# Formation energy and minimum direct gap of crystals of three elements

For 9 crystals of three elements I calculated formation energy and minimum direct gap with mBEEF. The runs were done in VASP, and the results are in the table.

```
crystal                formation energy (eV/atom)  minimum direct gap (eV)
HfRhAs (half-Heusler)                     −1.1291                     0.53
ScPdAs (half-Heusler)                     −1.1699                     0.62
InAsF6 (R-3)                              −2.2606                     4.17
GaAgO2 (R-3m)                             −1.4276                     2.29
Ba2AuN (R3m)                              −0.7126                     1.14
TiSiO4 (F-43m)                            −3.1982                     4.86
GaAlP2 (R3m)                              −0.6198                     2.41
SnSiO4 (I-4)                              −2.2809                     3.99
TiSiO4 (I-4)                              −3.1982                     4.86
```

3 of the crystals contain silicon. Their mean formation energy is −2.8924 eV/atom, compared with −1.2199 eV/atom for the rest. Sorting by minimum direct gap roughly reverses the order by formation energy, with a larger minimum direct gap usually meaning a lower formation energy. GaAlP2 and ScPdAs do not fit the tendency. The minimum direct gap of GaAlP2 is larger (2.41 eV against 0.62 eV), while its formation energy is higher (−0.6198 eV/atom against −1.1699 eV/atom).